For 15 films with (010) faces, the minimum direct gap, surface energy and ionisation energy were calculated with PBE using the unnamed plane-wave code and are given below.

```
crystal            crystal structure    film  minimum direct gap (eV)  surface energy (J/m²)  ionisation energy (eV)
YTaO4(010)                      P2/c   5.5 Å                      4.7                   0.52                    7.63
Zn2Cd3S5(010)                     Cm   4.0 Å                      2.3                   0.28                    6.03
Zn4Te2SeS(010)                    Cm  10.4 Å                      1.7                   0.24                    5.47
ScAl2InO6(010)                P2_1/c  10.3 Å                      1.7                   0.77                    6.07
Li2PdO2(010)                    Immm   3.8 Å                      1.6                   0.60                    3.81
Al6As5P(010)                      Cm  18.1 Å                      1.5                   0.72                    5.37
Sb2As2Te3S3(010)                C2/m   4.0 Å                      1.5                   0.05                    5.30
Al3InSb2P2(010)                   Cm  10.6 Å                      1.0                   0.55                    5.14
K2NaAlAs2(010)                  Ibam  15.1 Å                      1.0                   0.16                    2.03
In5As2P3(010)                     Cm   6.4 Å                      0.9                   0.56                    5.09
Ga3As2P(010)                    Imm2   6.0 Å                      0.9                   0.62                    5.18
ZnCdHgTe3(010)                  Imm2  11.4 Å                      0.9                   0.18                    5.07
AlGaIn3As3N2(010)                 Cm   7.8 Å                      0.7                   0.39                    5.01
YGaIn2N4(010)                     Cm   8.9 Å                      0.6                   1.06                    4.41
Ge2Sn2C(010)                      Cm   3.9 Å                      0.6                   0.36                    4.50
```

Crystals that contain oxygen, 3 in this table, reach a mean minimum direct gap of 2.7 eV. The remaining crystals have a mean of 1.1 eV. In general, the minimum direct gap is larger where the ionisation energy is higher. Ga3As2P(010) and Li2PdO2(010) run against this tendency. The ionisation energy is 5.18 eV for Ga3As2P(010) and 3.81 eV for Li2PdO2(010), but the minimum direct gap of Ga3As2P(010), 0.9 eV, is smaller than that of Li2PdO2(010), 1.6 eV. The comparison of AlGaIn3As3N2(010) with K2NaAlAs2(010) likewise departs from the trend: with a higher ionisation energy of 5.01 eV against 2.03 eV, AlGaIn3As3N2(010) still has a smaller minimum direct gap, 0.7 eV compared with 1.0 eV.